## Worked example: minimum direct gap, density and volume per atom of crystals of two elements

We look at 8 crystals of two elements. The table gives their minimum direct gap, density and volume per atom. The values were calculated in VASP with r2SCAN. The mean atomic mass does not come from the calculations. It is found from the formula alone.

```
crystal     structure  minimum direct gap (eV)  density (g/cm³)  volume per atom (Å³)  mean atomic mass (u)
KN3            P4/mmm                    4.051             1.97                17.134                    20
SrS2           I4/mmm                    2.079             3.14                26.720                    51
GeS          wurtzite                    1.724             3.44                25.269                    52
Si13Ge             R3                    1.678             2.56                20.277                    31
OsP2             Pnnm                    1.192             9.44                14.792                    84
Si4Ge           I-4m2                    0.708             2.99                20.573                    37
MgSe2        P6_3/mmc                    0.351             4.08                24.704                    61
Cu2Te    antifluorite                    0.288             7.38                19.094                    85
```

Of all the crystals, OsP2 has the highest density. It is 9.44 g/cm³. At the other end stands KN3, with 1.97 g/cm³. There is a trend. A higher mean atomic mass tends to go with a higher density.

Cu2Te has a higher mean atomic mass than OsP2 (85 u against 84 u). Yet its density is lower: 7.38 g/cm³ against 9.44 g/cm³. The heavier atoms of Cu2Te would raise its density. But its volume per atom is 19.094 Å³, compared with 14.792 Å³ for OsP2. As density is mean atomic mass over volume per atom, the larger volume makes Cu2Te the less dense of the two.